A table of density, maximum zone-centre phonon frequency without LO shift and mean nearest-neighbour distance for crystals that contain sulfur

The values in the following table, the density, maximum zone-centre phonon frequency without LO shift and mean nearest-neighbour distance of 10 crystals that contain sulfur, were obtained from r2SCAN calculations in the unnamed code. The mean atomic mass listed here follows from the formula and is not an outcome of the calculations.

```
crystal     structure  mean atomic mass (u)  density (g/cm³)  max. phonon at Γ, no LO shift (cm⁻¹)  mean nearest-neighbour distance (Å)
Hg3Se2S          P3m1                   132            7.719                                 264.7                               2.6289
Hg4Se3S          P3m1                   134            7.753                                 244.2                               2.6349
Mg4CdSe2S3        R3m                    46            3.129                                 394.8                               2.4809
Al4SeC2S          I-4                    30            3.186                                 760.2                               2.0800
Hg3TeSeS         P3m1                   140            7.695                                 260.2                               2.6667
CdHg2S3          Imm2                   102            6.537                                 282.8                               2.5512
Zn7CdS8          P3m1                    52            4.239                                 348.3                               2.3416
AlWS4            Cmmm                    57            4.928                                 442.2                               2.3521
TaInS2       P6_3/mmc                    90            7.115                                 395.2                               2.5630
InAuS2          I-42d                    94            6.458                                 312.3                               2.4985
```

- Of the crystals in the table, Al4SeC2S has the highest maximum zone-centre phonon frequency without LO shift, at 760.2 cm⁻¹, while Hg4Se3S has the lowest, at 244.2 cm⁻¹.
- Crystals with a higher maximum zone-centre phonon frequency without LO shift tend to have a lower mean atomic mass.
- Not every pair fits, however. Compared with Mg4CdSe2S3, AlWS4 has the higher maximum zone-centre phonon frequency without LO shift, 442.2 cm⁻¹ against 394.8 cm⁻¹, and still its mean atomic mass of 57 u is higher than the 46 u of Mg4CdSe2S3.
- Among the crystals, 4 contain mercury. Their maximum zone-centre phonon frequency without LO shift averages 263.0 cm⁻¹, while that of the others averages 442.2 cm⁻¹.